# Calculated band gap and volume per atom for crystals of space group I4_1/amd

We ran optB88-vdW calculations in CP2K for 7 crystals of space group I4_1/amd. The table shows the resulting band gap and volume per atom.

| crystal | band gap (eV) | volume per atom (Å³) |
|---|---|---|
| SiO2 | 5.9 | 8.751 |
| AuBr | 1.7 | 29.020 |
| ZrO2 | 3.9 | 14.634 |
| HfSiO4 | 5.3 | 10.773 |
| HfO2 | 4.5 | 13.880 |
| SrSi2 | 0.0 | 22.924 |
| TiO2 | 2.0 | 11.609 |

As a rule, a larger band gap comes with a smaller volume per atom. There may be exceptions. The trend is not strict. For AuBr the band gap is 1.7 eV, for SrSi2 it is 0.0 eV. So AuBr has the larger band gap. But the volume per atom of AuBr (29.020 Å³) is larger than that of SrSi2 (22.924 Å³). Going down a group gives this series: TiO2 11.609 Å³, ZrO2 14.634 Å³, HfO2 13.880 Å³. The volume per atom shows no steady rise or fall. AuBr has the largest volume per atom in the table, with 29.020 Å³. SiO2 has the smallest volume per atom, with 8.751 Å³.